# Crystals of space group R3m: calculated minimum optical phonon frequency, maximum zone-centre phonon frequency without LO shift and volume per atom

For each of 7 crystals of space group R3m, the workflow calculated the minimum optical phonon frequency, maximum zone-centre phonon frequency without LO shift and volume per atom with MACE-MPA-0, using MACE 0.3.16. The results are collected in the following table.

| crystal | min. optical phonon at Γ (cm⁻¹) | max. phonon at Γ, no LO shift (cm⁻¹) | volume per atom (Å³) |
|---|---|---|---|
| LiAgIBr | 17.3 | 189 | 26.5 |
| In2BiSb | 32.4 | 162 | 37.7 |
| GaBiSbAs | 42.8 | 126 | 25.7 |
| Ga2SbP | 56.7 | 333 | 25.3 |
| AlBSb2 | 64.3 | 458 | 23.9 |
| Si2C3 | 140.4 | 947 | 9.8 |
| LuAlO3 | 166.3 | 630 | 11.4 |

- As a broad tendency, the crystals with a higher minimum optical phonon frequency are the ones with a smaller volume per atom, though not in every case.
- One exception is In2BiSb compared with LiAgIBr. Although the minimum optical phonon frequency of In2BiSb is higher, at 32.4 cm⁻¹ against 17.3 cm⁻¹, its volume per atom of 37.7 Å³ is larger than the 26.5 Å³ of LiAgIBr.
- The 4 crystals that contain antimony have a mean volume per atom of 28.1 Å³, while the remaining crystals average 15.9 Å³.
- The largest volume per atom in this set belongs to In2BiSb (37.7 Å³), and the smallest volume per atom belongs to Si2C3 (9.8 Å³).